## Mean nearest-neighbour distance and Debye temperature of crystals of space group Cm

Below are the mean nearest-neighbour distance and Debye temperature of 14 crystals of space group Cm. Each value comes from a PET-OMat-S calculation carried out in UPET.

| crystal | mean nearest-neighbour distance (Å) | elastic Debye temperature (K) |
|---|---|---|
| Rb2Sn4Br5Cl5 | 2.821 | 101.6 |
| Al5InSb4As2 | 2.593 | 281.5 |
| Si2Ge2PbC | 2.232 | 288.7 |
| Al3Sb2As | 2.573 | 304.6 |
| Ga5As2P3 | 2.402 | 370.3 |
| Al3SbAsP | 2.462 | 371.9 |
| Zn3Al3As2PS3 | 2.364 | 385.9 |
| Al5Ru3Mo3 | 2.610 | 423.7 |
| Si7Ge3SnC | 2.260 | 424.3 |
| TaNbW2Si5 | 2.578 | 459.2 |
| Al3Ga2In3PN7 | 1.992 | 487.5 |
| Ta5NbC2N4 | 2.110 | 531.9 |
| ZrHf2TiN4 | 2.220 | 542.4 |
| FeCoB | 2.117 | 636.6 |

On the whole, the Debye temperature is lower where the mean nearest-neighbour distance is larger, although the rule is not strict. TaNbW2Si5 and Si2Ge2PbC provide a counterexample. The mean nearest-neighbour distance of TaNbW2Si5 is larger (2.578 Å against 2.232 Å), but the Debye temperature of TaNbW2Si5 is higher (459.2 K against 288.7 K).

Although the mean nearest-neighbour distance of Si2Ge2PbC (2.232 Å) is close to that of ZrHf2TiN4 (2.220 Å), their Debye temperatures differ clearly: 288.7 K against 542.4 K. Among these crystals, Al3Ga2In3PN7 has the smallest mean nearest-neighbour distance, 1.992 Å, and Rb2Sn4Br5Cl5 the largest, 2.821 Å.